### Mean nearest-neighbour distance and formation energy across crystals that contain boron

We calculated the mean nearest-neighbour distance and formation energy for 12 crystals that contain boron, using PBE in CP2K 2026.2, and collected the results in the table that follows. Keep in mind that the mean atomic mass is fixed by the formula and isn't calculated. Whether all of these crystals can be made is not something this kind of calculation shows, and some of them exist only on paper.

| crystal | structure | mean atomic mass (u) | mean nearest-neighbour distance (Å) | formation energy (eV/atom) |
|---|---|---|---|---|
| Zr6Sn2B | P-62m | 88.40 | 2.805 | −0.4688 |
| Ba3Ge2B6O16 | P-1 | 32.52 | 1.618 | −2.4359 |
| BAs | zinc blende | 42.87 | 2.088 | −0.0012 |
| W2SiB | P-6m2 | 101.64 | 2.343 | −0.0393 |
| MgB2C2 | Pnnm | 13.99 | 1.733 | −0.0990 |
| B3SbAsP | P3m1 | 43.35 | 2.061 | 0.1067 |
| Ge2B13 | R-3m | 19.05 | 1.802 | 0.3413 |
| B3AsPN | P3m1 | 25.39 | 1.805 | −0.0552 |
| FeNiB | Fmmm | 41.78 | 2.140 | −0.2343 |
| AlGaBN3 | P3m1 | 24.92 | 1.742 | −0.7269 |
| GaBPN | P3m1 | 31.38 | 1.790 | −0.4343 |
| MgTiB2O6 | R-3 | 18.98 | 1.528 | −2.6343 |

There is a tendency here: where the mean atomic mass is higher, the mean nearest-neighbour distance is usually larger too. An exception is Ba3Ge2B6O16: its mean atomic mass is higher than that of Ge2B13 (32.52 u against 19.05 u), yet its mean nearest-neighbour distance is smaller (1.618 Å against 1.802 Å). Of all the crystals here, the mean nearest-neighbour distance is largest for Zr6Sn2B (2.805 Å) and smallest for MgTiB2O6 (1.528 Å).